**Crystals that contain magnesium: band gap, volume per atom and effective hole mass**

For 8 crystals that contain magnesium, band gap, volume per atom and effective hole mass were computed with VASP 6.6.1 at the PBEsol level and are collected below.

| crystal | structure | band gap (eV) | volume per atom (Å³) | hole mass (mₑ) |
|---|---|---|---|---|
| MgZnSe2 | Pmc2_1 | 1.8 | 24.273 | 0.378 |
| Mg3AsP | P-42m | 0.8 | 22.387 | 0.595 |
| CaMg2S3 | P-3m1 | 2.6 | 18.964 | 0.502 |
| Mg2Sn3O5 | Imm2 | 1.2 | 16.224 | 0.697 |
| MgZn4CdO6 | C2 | 0.7 | 12.490 | 0.420 |
| MgZn3C4N8 | R-3m | 1.9 | 10.581 | 0.671 |
| MgCr2O4 | spinel | 0.8 | 10.320 | 3.069 |
| MgO | R-3m | 4.0 | 9.405 | 1.488 |

In this set, band gap and volume per atom appear unrelated.